I ran WC calculations in GPAW 26.7.0 for 8 crystals of three elements and collected their effective electron mass, band gap and effective hole mass in the table below. I did not relax the structures with the method used for these numbers. They were relaxed with PBEsol first. The mean atomic mass needs no calculation beyond the formula itself.

```json
[
  {"crystal": "AlGa3P4", "structure": "P-43m", "electron mass (mₑ)": 0.309, "mean atomic mass (u)": 45.0, "band gap (eV)": 1.5, "hole mass (mₑ)": 0.2},
  {"crystal": "Si7SnC8", "structure": "P3m1", "electron mass (mₑ)": 0.386, "mean atomic mass (u)": 25.7, "band gap (eV)": 0.7, "hole mass (mₑ)": 0.6},
  {"crystal": "NbBiO4", "structure": "I4_1/amd", "electron mass (mₑ)": 0.483, "mean atomic mass (u)": 61.0, "band gap (eV)": 2.7, "hole mass (mₑ)": 0.6},
  {"crystal": "ZrSiC2", "structure": "P3m1", "electron mass (mₑ)": 0.535, "mean atomic mass (u)": 35.8, "band gap (eV)": 0.6, "hole mass (mₑ)": 0.7},
  {"crystal": "K3ZnH5", "structure": "I4/mcm", "electron mass (mₑ)": 0.625, "mean atomic mass (u)": 20.9, "band gap (eV)": 3.6, "hole mass (mₑ)": 1.6},
  {"crystal": "ZrGeO4", "structure": "Pmn2_1", "electron mass (mₑ)": 0.390, "mean atomic mass (u)": 38.0, "band gap (eV)": 1.9, "hole mass (mₑ)": 1.8},
  {"crystal": "Si3GeO8", "structure": "C2", "electron mass (mₑ)": 0.613, "mean atomic mass (u)": 23.7, "band gap (eV)": 4.9, "hole mass (mₑ)": 2.3},
  {"crystal": "HfWO5", "structure": "Pmc2_1", "electron mass (mₑ)": 1.645, "mean atomic mass (u)": 63.2, "band gap (eV)": 0.6, "hole mass (mₑ)": 2.5}
]
```

Sorting by effective electron mass roughly sorts by effective hole mass too, since larger effective electron masses tend to come with larger effective hole masses. An exception is ZrSiC2: its effective electron mass is larger than that of ZrGeO4 (0.535 mₑ against 0.390 mₑ), yet its effective hole mass is smaller (0.7 mₑ against 1.8 mₑ).